# Maximum shift of a host atom, outward shift of the neighbours and defect formation energy of cadmium vacancies

This table brings together 8 cadmium vacancies and reports their maximum shift of a host atom, outward shift of the neighbours and defect formation energy, which we compute with PBEsol in GPAW 26.7.0.

| crystal | crystal structure | defect | max. shift of a host atom (Å) | mean outward shift of neighbours (Å) | defect formation energy (eV) |
|---|---|---|---|---|---|
| ZnCdO2 | P4/mmm | Cd vacancy, cell of 31 atoms | 0.13 | 0.051 | 3.330 |
| Cd4Hg2SeS5 | P3m1 | Cd vacancy (site 4 of 4), cell of 35 atoms | 0.26 | -0.109 | 3.675 |
| MnCd4S5 | R3m | Cd vacancy (site 1 of 4), cell of 29 atoms | 0.23 | -0.062 | 2.732 |
| CdZnS2 | P3m1 | Cd vacancy (site 3 of 3), cell of 35 atoms | 0.25 | -0.208 | 3.674 |
| Cd3Te2Se | Pm | Cd vacancy (site 6 of 6), cell of 23 atoms | 0.29 | -0.188 | 2.644 |
| Cd2SeS | P3m1 | Cd vacancy (next to 3 S and 1 Se), cell of 35 atoms | 0.27 | -0.117 | 3.656 |
| Cd6SeS5 | P3m1 | Cd vacancy (site 6 of 6), cell of 35 atoms | 0.29 | -0.276 | 3.318 |
| Zn2Cd2TeSe3 | P3m1 | Cd vacancy (next to 4 Se), cell of 31 atoms | 0.28 | -0.235 | 2.858 |

The table shows a tendency for the maximum shift of a host atom to decrease as the outward shift of the neighbours increases. The Cd vacancy in Cd2SeS and the Cd vacancy in CdZnS2 run against this trend: the Cd vacancy in Cd2SeS has the larger outward shift of the neighbours (-0.117 Å against -0.208 Å), yet its maximum shift of a host atom is larger, 0.27 Å against 0.25 Å. Of the crystals in the table, 5 contain selenium. Their mean outward shift of the neighbours is -0.185 Å, against -0.073 Å for the remainder. These energies describe neutral defects, for atoms exchanged with the pure elements.